The surface energy, mean nearest-neighbour distance and electron affinity of films that contain selenium

The following table gives the surface energy, mean nearest-neighbour distance and electron affinity of 11 films that contain selenium. Every value in it was calculated with LDA in Quantum ESPRESSO 7.5.

| crystal | crystal structure | film | surface energy (J/m²) | mean nearest-neighbour distance (Å) | electron affinity (eV) |
|---|---|---|---|---|---|
| Sc2SeS2(100) | I-4m2 | 5.7 Å | 0.65 | 2.4111 | 5.552 |
| Zn5Se2S3(11-20) | R3m | 5.7 Å | 0.59 | 2.2786 | 3.770 |
| Cd2SeS(100) | Pmn2_1 | 6.2 Å | 0.46 | 2.4783 | 4.322 |
| CdHgSeS(11-20) | R3m | 6.3 Å | 0.41 | 2.4931 | 4.622 |
| MgHgSe2(11-20) | P3m1 | 4.3 Å | 0.36 | 2.5014 | 4.038 |
| SnPb4Se5(100) | I4/mmm | 4.3 Å | 0.35 | 2.7741 | 3.619 |
| Pb5SeS4(100) | I4/mmm | 4.2 Å | 0.35 | 2.6949 | 3.448 |
| Zn3Hg2Te4Se(010) | Imm2 | 8.7 Å | 0.34 | 2.5759 | 4.265 |
| Cd2TeSe(11-20) | P3m1 | 11.0 Å | 0.32 | 2.6199 | 4.403 |
| K2Se(111) | antifluorite | 8.6 Å | 0.22 | 3.2146 | 1.579 |
| ZnHgTeSe(11-20) | R3m | 8.5 Å | 0.20 | 2.5035 | 4.343 |

At one end of the range in surface energy stands Sc2SeS2(100) with 0.65 J/m², at the other ZnHgTeSe(11-20) with 0.20 J/m². If I compare two crystals from the table, the one with the larger mean nearest-neighbour distance more often than not has the lower surface energy.

I would point to SnPb4Se5(100) and ZnHgTeSe(11-20) as a case that goes against this. Although SnPb4Se5(100) has the larger mean nearest-neighbour distance (2.7741 Å, compared with 2.5035 Å), its surface energy (0.35 J/m²) is higher than that of ZnHgTeSe(11-20) (0.20 J/m²). For Cd2SeS(100) and ZnHgTeSe(11-20) the mean nearest-neighbour distance is nearly the same, 2.4783 Å and 2.5035 Å, whereas the surface energy is clearly different, 0.46 J/m² and 0.20 J/m². If I average the surface energy over the 5 crystals that contain sulfur, I get 0.49 J/m². For the rest the mean is 0.30 J/m².